**Table of distance to the site's neighbours, change in volume per atom and substitution energy for point defects in crystals that contain titanium**

Calculations with SevenNet-l3i5+D3(BJ), carried out in SevenNet 0.13.0, gave the distance to the site's neighbours, change in volume per atom and substitution energy of 10 point defects in crystals that contain titanium shown in the table.

| crystal | crystal structure | defect | mean distance to neighbours (Å) | change in volume (%) | substitution energy (eV) |
|---|---|---|---|---|---|
| HfTi3O8 | Cm | Nb-doped, cell of 36 atoms | 2.0144 | 1.218 | 1.546 |
| ZrHf2TiO8 | Pmm2 | F-doped, cell of 24 atoms | 2.0297 | 0.588 | -0.447 |
| SrTiO3 | cubic perovskite | Si-doped, cell of 40 atoms | 2.1791 | 3.252 | 9.796 |
| ZrTiPb2O6 | Pmm2 | F-doped, cell of 40 atoms | 2.2412 | 0.177 | -0.749 |
| BaTiO3 | Amm2 | P-doped, cell of 30 atoms | 2.2675 | 5.610 | 6.347 |
| TiSi3O8 | Immm | As-doped, cell of 36 atoms | 2.2843 | 18.440 | 9.353 |
| TiSnS4 | P3m1 | Ga-doped, cell of 24 atoms | 2.4644 | -2.782 | 0.081 |
| HfTiCl8 | P2 | Se-doped, cell of 30 atoms | 2.5346 | -0.471 | 2.159 |
| HfTiS4 | P3m1 | In-doped, cell of 24 atoms | 2.5942 | 2.717 | 2.976 |
| TiSnSe4 | P3m1 | Sb-doped, cell of 24 atoms | 2.8665 | -0.347 | 1.535 |

Of the crystals in the table, As-doped TiSi3O8 had the largest change in volume per atom (18.440 %) and Ga-doped TiSnS4 the smallest change in volume per atom (-2.782 %). When the crystals were compared pairwise, the one with the larger change in volume per atom usually also had the higher substitution energy. For F-doped ZrHf2TiO8 and Se-doped HfTiCl8, the relation was reversed: F-doped ZrHf2TiO8 had the larger change in volume per atom (0.588 %, compared with -0.471 %), yet its substitution energy (-0.447 eV) was lower than that of Se-doped HfTiCl8 (2.159 eV). F-doped ZrTiPb2O6 and Ga-doped TiSnS4 were also an exception: F-doped ZrTiPb2O6 had the larger change in volume per atom (0.177 % against -2.782 %), yet its substitution energy was lower than that of Ga-doped TiSnS4 (-0.749 eV against 0.081 eV).